Here we compare 11 point defects in crystals that contain platinum. For each one the table gives the change in volume per atom, distance to the site's neighbours and density of states near the Fermi level. The values come from PBE calculations in the unnamed code.

```
crystal      crystal structure                                                                defect  change in volume (%)  mean distance to neighbours (Å)  DOS within 0.4 eV of the Fermi level (states/eV per atom)
CoNiPt                    P3m1                                            Ir-doped, cell of 27 atoms                  −0.3                           2.6479                                                       1.20
PtRu5                    P-6m2  Co-doped, +1.5% biaxial strain in the (0001) plane, cell of 24 atoms                  −0.6                           2.6996                                                       1.05
PtRu11                    Pmm2                                                              9.09% Fe                  −1.2                           2.6755                                                       0.95
MnFe2Ni7Pt2               Pmm2                                                                25% Cu                  −0.1                           2.5362                                                       0.89
VNiPt                     Imm2                                                                20% Li                   0.5                           2.6789                                                       0.82
PtBi2                     Pa-3                                                                25% Ag                   2.7                           2.9335                                                       0.47
Pt3Te4Se2                   Cm                                                              4.17% Bi                   0.1                           2.7844                                                       0.33
Ni3PtSi4                    Pm                                                              16.7% Pd                   2.9                           2.6180                                                       0.31
CoPtSi4                   R-3m                                            Al-doped, cell of 24 atoms                   4.5                           2.5643                                                       0.30
PtTeSe                    P3m1                                            In-doped, cell of 27 atoms                   3.8                           2.8568                                                       0.29
Co2Ni3PtSi6                 Pm                                                              8.33% Pd                   1.0                           2.6722                                                       0.28
```

The table shows a trend. The density of states near the Fermi level is usually lower in crystals whose change in volume per atom is larger. PtRu11 with 9.09% Fe has a change in volume per atom of −1.2 % and a density of states near the Fermi level of 0.95 states/eV per atom. Ir-doped CoNiPt has a larger change in volume per atom, −0.3 %. Its density of states near the Fermi level, 1.20 states/eV per atom, is nonetheless higher. This pair goes against the trend.

We see the same break with Ni3PtSi4 with 16.7% Pd and Co2Ni3PtSi6 with 8.33% Pd. For Ni3PtSi4 with 16.7% Pd, the change in volume per atom is 2.9 % and the density of states near the Fermi level is 0.31 states/eV per atom. For Co2Ni3PtSi6 with 8.33% Pd, the change in volume per atom is 1.0 % and the density of states near the Fermi level is 0.28 states/eV per atom. So Ni3PtSi4 with 16.7% Pd has the larger change in volume per atom, yet its density of states near the Fermi level is higher. The density of states near the Fermi level ranges from 0.28 states/eV per atom for Co2Ni3PtSi6 with 8.33% Pd to 1.20 states/eV per atom for Ir-doped CoNiPt. The 3 crystals that contain silicon have a mean density of states near the Fermi level of 0.30 states/eV per atom. The others have a mean of 0.75 states/eV per atom.